Listed below are the work function and density of states near the Fermi level of 11 single layers that contain tellurium, as calculated using r2SCAN and the VASP 6.6.1 code.

```
crystal,work function (eV),DOS within 0.2 eV of the Fermi level (states/eV per atom)
WMoTe4,4.7,0.1
In2GeTe4,5.3,0.2
SiSn2Te4Se2,5.3,0.2
ZrSnTe4,5.5,0.3
ReWTe4,4.5,0.3
GeSn2Te4Se2,5.4,0.3
CrTe2,5.6,0.4
PtTe,4.7,0.5
SnTeSe,5.5,0.6
NiBi2Te4,4.4,0.8
TaTeSe,5.2,0.8
```

No clear relation between the work function and the density of states near the Fermi level is apparent in these data. The largest work function in the table is that of CrTe2, at 5.6 eV, whereas NiBi2Te4, at 4.4 eV, has the smallest. Those 4 crystals that contain tin show a mean work function of 5.4 eV, whereas the others show 4.9 eV.